## Results for crystals that contain copper: mean nearest-neighbour distance and density

For this sheet I ran PET-OMAD-S calculations in UPET on 16 crystals that contain copper. The table gives the resulting mean nearest-neighbour distance and density.

```
crystal,structure,mean nearest-neighbour distance (Å),density (g/cm³)
GaCuO2,R3m,1.8994,5.789
Cu3TeS3Cl,R3m,2.2915,4.811
Zn3Cu3P4,P-43m,2.3388,5.250
Mg2ScCuS4,Amm2,2.3626,2.761
Mg2ZnCu3S6,P2/m,2.3895,4.414
ScCu3Se3,R-3,2.4320,6.301
Cu2Se,antifluorite,2.4753,7.327
CuBiTeO,P4/nmm,2.4895,9.064
Al5Cu3Ag2,C2/m,2.4895,6.018
GaCu,P3m1,2.5265,7.982
AlCu2Pt,Heusler,2.5613,11.207
MgZnCu2,Heusler,2.5936,6.701
CuAu,CsCl type,2.6390,15.288
Cu2SnPbTe4,I-4,2.6598,6.243
Ti2CuSb3,P-4m2,2.7557,7.579
Cu3Sn2Bi3,P4mm,2.9124,10.068
```

- Among these crystals, the mean nearest-neighbour distance of Cu3Sn2Bi3 is largest, at 2.9124 Å, while that of GaCuO2 is smallest, at 1.8994 Å.
- Crystals with a larger mean nearest-neighbour distance mostly have a higher density as well.
- The tendency does not hold for Cu2SnPbTe4 and CuBiTeO: although the mean nearest-neighbour distance of Cu2SnPbTe4 (2.6598 Å) is larger than that of CuBiTeO (2.4895 Å), the density of Cu2SnPbTe4 (6.243 g/cm³) is lower than that of CuBiTeO (9.064 g/cm³).
- Likewise, Ti2CuSb3 has a larger mean nearest-neighbour distance than AlCu2Pt (2.7557 Å against 2.5613 Å), but I find its density to be lower: 7.579 g/cm³ against 11.207 g/cm³.
- The mean nearest-neighbour distance is nearly the same for CuAu and Cu2SnPbTe4 (2.6390 Å and 2.6598 Å), yet their densities differ clearly: 15.288 g/cm³ and 6.243 g/cm³.